### Calculated change in volume per atom and distance to the site's neighbours for point defects in crystals that contain germanium

Below are the change in volume per atom and distance to the site's neighbours of 9 point defects in crystals that contain germanium. We calculated them with AM05, using VASP 6.6.1.

```
crystal,crystal structure,defect,change in volume (%),mean distance to neighbours (Å)
Mg2Ge,antifluorite,"Ca-doped, cell of 24 atoms",2.5,2.8306
Ge4Sn,I-4m2,6.25% Sb,3.3,2.7539
SiGe,Cm,"Mg-doped, cell of 32 atoms",0.5,2.5913
Si2Ge3C,P3m1,"Sb-doped, cell of 24 atoms",3.0,2.5533
Si4Ge7Sn,P3m1,"As-doped, cell of 36 atoms",1.1,2.5301
SiGe7,R3m,"Al-doped, cell of 32 atoms",0.7,2.4581
SiGe3,P-6m2,"P-doped, cell of 32 atoms",-0.7,2.3896
Si3Ge,R3m,"8.33% Ga, +1% biaxial strain in the (0001) plane",0.3,2.3888
Ge,diamond,6.25% N,-6.1,2.1813
```

Crystals with a larger distance to the site's neighbours tend to have a larger change in volume per atom as well. The rule is not strict. Mg-doped SiGe and As-doped Si4Ge7Sn break the pattern. With 2.5913 Å against 2.5301 Å, Mg-doped SiGe has the larger distance to the site's neighbours. Its change in volume per atom of 0.5 % is smaller than the 1.1 % of As-doped Si4Ge7Sn.